Using VASP with r2SCAN, we computed the maximum atomic spin moments for a set of 7 crystals that contain oxygen, listed in the table that follows. Structural relaxation was done in a separate step with PBEsol, ahead of these calculations. One column, the mean atomic mass, is simply worked out from the formula rather than calculated.

| crystal | structure | max. spin moment of an atom (μB) | mean atomic mass (u) |
|---|---|---|---|
| CrPO5 | P4/n | 1.1 | 23.28 |
| HfTi2NbO8 | P422 | 0.8 | 41.26 |
| Zn2NiO3 | Imm2 | 1.6 | 39.57 |
| MnWO4 | P2/c | 4.4 | 50.46 |
| TiTaO4 | P4/mmm | 0.8 | 48.80 |
| PrBi2BrO4 | P4/mmm | 1.7 | 87.85 |
| CaMgCr4O8 | F-43m | 2.9 | 28.60 |

We see no clear connection between the maximum atomic spin moment and the mean atomic mass across these crystals.